### The band gap and energy above the bulk of single layers from calculation

For 17 single layers I computed the band gap and energy above the bulk with r2SCAN+rVV10. The calculations were carried out in VASP 6.6.1, and the table summarizes the results.

<table>
<tr><th>crystal</th><th>band gap (eV)</th><th>energy above the bulk (J/m²)</th></tr>
<tr><td>InSe</td><td>2.051</td><td>0.2</td></tr>
<tr><td>MoPI</td><td>0.000</td><td>0.8</td></tr>
<tr><td>ZrI2</td><td>0.539</td><td>0.2</td></tr>
<tr><td>Pt2Se3S</td><td>1.624</td><td>0.4</td></tr>
<tr><td>TiGeO3</td><td>1.920</td><td>0.3</td></tr>
<tr><td>ReWTeS3</td><td>0.000</td><td>0.4</td></tr>
<tr><td>ReTeS</td><td>0.000</td><td>0.5</td></tr>
<tr><td>GeSb2Te3S</td><td>0.417</td><td>0.3</td></tr>
<tr><td>TaS2</td><td>0.000</td><td>0.4</td></tr>
<tr><td>Ge2Sb2S5</td><td>0.746</td><td>0.3</td></tr>
<tr><td>ZrHfTe2S2</td><td>0.000</td><td>0.3</td></tr>
<tr><td>ReSnS4</td><td>0.000</td><td>0.9</td></tr>
<tr><td>Ag2WSe4</td><td>1.316</td><td>0.3</td></tr>
<tr><td>Ge2Te3</td><td>0.000</td><td>0.3</td></tr>
<tr><td>MoTe4Br</td><td>1.254</td><td>0.3</td></tr>
<tr><td>InGeSbTe4</td><td>0.521</td><td>0.3</td></tr>
<tr><td>ZrNCl</td><td>2.197</td><td>0.2</td></tr>
</table>

Splitting the table, the 3 crystals that contain selenium average 1.664 eV in band gap, while the others average 0.542 eV. The band gap and the energy above the bulk broadly run against each other in this table. A larger band gap usually comes with a lower energy above the bulk. I find a departure from this tendency in Pt2Se3S and GeSb2Te3S. The band gap is 1.624 eV for Pt2Se3S and 0.417 eV for GeSb2Te3S, so it is larger for Pt2Se3S, yet the energy above the bulk of Pt2Se3S, 0.4 J/m², is higher than the 0.3 J/m² of GeSb2Te3S.